This table contains calculated values of the mean nearest-neighbour distance and minimum direct gap for 11 films that contain nitrogen. The calculations were made with r2SCAN in VASP 6.6.1.

```
crystal,crystal structure,film,mean nearest-neighbour distance (Å),minimum direct gap (eV)
Sc3AlN4(11-20),R-3m,4.7 Å,2.06,0.29
InN(110),zinc blende,8.8 Å,2.12,0.65
Ca2BrN(11-20),R-3m,5.5 Å,2.48,0.95
YSc4N5(100),I4/m,10.8 Å,2.16,1.01
B2PN(11-20),R3m,10.1 Å,1.64,1.02
Ga2AsN(11-20),P3m1,5.4 Å,2.03,1.23
YSc2InN4(100),I4/mmm,11.6 Å,2.26,1.35
B3P2N(100),Imm2,9.0 Å,1.67,1.75
ScAl3N4(11-20),P3m1,6.4 Å,1.85,3.08
NaNO2(100),Imm2,3.5 Å,1.52,3.34
KNO3(11-20),R3m,5.5 Å,1.55,3.88
```

The largest mean nearest-neighbour distance in the table is found for Ca2BrN(11-20) (2.48 Å), the smallest for NaNO2(100) (1.52 Å). The minimum direct gap mostly decreases as the mean nearest-neighbour distance increases. This does not hold for YSc2InN4(100) and Sc3AlN4(11-20). The mean nearest-neighbour distance of YSc2InN4(100) is larger, 2.26 Å against 2.06 Å, while its minimum direct gap is larger, 1.35 eV against 0.29 eV. The tendency is likewise not followed by ScAl3N4(11-20) when compared with B2PN(11-20). With 1.85 Å against 1.64 Å, the mean nearest-neighbour distance of ScAl3N4(11-20) is larger, while its minimum direct gap of 3.08 eV is larger than the minimum direct gap of 1.02 eV found for B2PN(11-20).